For 15 crystals that contain nickel, the band gap on the k-point mesh and maximum atomic spin moment given below were obtained from r2SCAN calculations performed in VASP. Structural relaxation preceded the calculations and was carried out with PBE+U. Zero stands for any gap under 0.1 eV.

```
crystal,structure,gap on the k-point mesh (eV),max. spin moment of an atom (μB)
Cd2FeNiO5,Ima2,0.0,4.0
K2FeNiF6,Pbam,0.7,3.6
CaMnNiO4,Pmmn,0.4,2.9
CaCr3NiO8,R-3m,0.0,2.3
NaTl2NiF6,Fm-3m,0.0,2.0
NiPbBO4,Ccc2,0.0,1.8
NaInNiF6,P321,3.2,1.8
BaScNiF7,C2/c,2.2,1.8
Sr2Ni7F18,P-1,3.1,1.8
LiNiCu2F7,C2/c,1.4,1.8
K4NiCu3F12,Im-3m,0.0,1.7
Nb2NiPb2O8,P2_1/m,1.0,1.6
Na3V2NiO6,P-1,0.4,1.6
KNa3NiO3,Cc,1.0,1.4
K3VNiO4,Cmcm,0.0,1.0
```

Among the entries, the largest maximum atomic spin moment belongs to Cd2FeNiO5, at 4.0 μB, and the smallest to K3VNiO4, at 1.0 μB. The table reveals no consistent connection between maximum atomic spin moment and band gap on the k-point mesh.